Crystals of space group Fm-3m that contain iridium and their calculated formation energy, lattice parameter a, density and maximum zone-centre phonon frequency without LO shift

The table below collects the formation energy, lattice parameter a, density and maximum zone-centre phonon frequency without LO shift of 6 crystals of space group Fm-3m that contain iridium, all of which were calculated at the MACE-MPA-0 level with MACE 0.3.16.

| crystal | formation energy (eV/atom) | a (Å) | density (g/cm³) | max. phonon at Γ, no LO shift (cm⁻¹) |
|---|---|---|---|---|
| SrIrPb2O6 | -1.353 | 8.59 | 8.3 | 754 |
| SrCd2IrO6 | -1.089 | 8.53 | 6.4 | 767 |
| SrEu2IrO6 | -2.086 | 8.50 | 7.4 | 783 |
| SrCa2IrO6 | -1.955 | 8.47 | 5.0 | 809 |
| MgIrPb2O6 | -1.390 | 8.01 | 9.4 | 699 |
| FeIr7 | -0.026 | 7.70 | 20.4 | 194 |

At one end of the range of maximum zone-centre phonon frequencies without LO shift stands SrCa2IrO6 with 809 cm⁻¹, at the other FeIr7 with 194 cm⁻¹. In most of these crystals a higher density is matched by a lower maximum zone-centre phonon frequency without LO shift, although this holds as a tendency rather than a rule. One departure from the trend concerns SrEu2IrO6 and SrCd2IrO6. Although the density of SrEu2IrO6 is higher, at 7.4 g/cm³ compared with 6.4 g/cm³, its maximum zone-centre phonon frequency without LO shift is higher, 783 cm⁻¹ against 767 cm⁻¹.

Whether all of these crystals can be made is not something calculations of this kind can settle, and some of them exist only on paper.